Crystals of space group P-6m2 and their calculated volume per atom, effective hole mass and formation energy

The volume per atom, effective hole mass and formation energy of 6 crystals of space group P-6m2 were calculated with PBE+D3(BJ), using SIESTA 5.4.2, and are collected in the table.

| crystal | volume per atom (Å³) | hole mass (mₑ) | formation energy (eV/atom) |
|---|---|---|---|
| Cs3BrCl2 | 43.633 | 4.044 | -2.259 |
| KSr2AsBr2 | 33.516 | 1.005 | -1.842 |
| KSr2AsCl2 | 31.115 | 0.943 | -1.931 |
| KPb2PCl2 | 28.825 | 0.627 | -1.077 |
| In4Se3S | 28.724 | 0.114 | -0.534 |
| GaInSeS | 25.379 | 0.362 | -0.590 |

In4Se3S has the highest formation energy in the table (-0.534 eV/atom), and Cs3BrCl2 the lowest formation energy (-2.259 eV/atom). In most cases, the effective hole mass is smaller where the formation energy is higher. KSr2AsBr2 and KSr2AsCl2 run counter to this trend. The formation energy is -1.842 eV/atom for KSr2AsBr2 and -1.931 eV/atom for KSr2AsCl2, whereas the effective hole mass is 1.005 mₑ and 0.943 mₑ, so that the effective hole mass of KSr2AsBr2 is larger despite its higher formation energy. The 3 crystals that contain chlorine have a mean formation energy of -1.756 eV/atom, the others one of -0.989 eV/atom.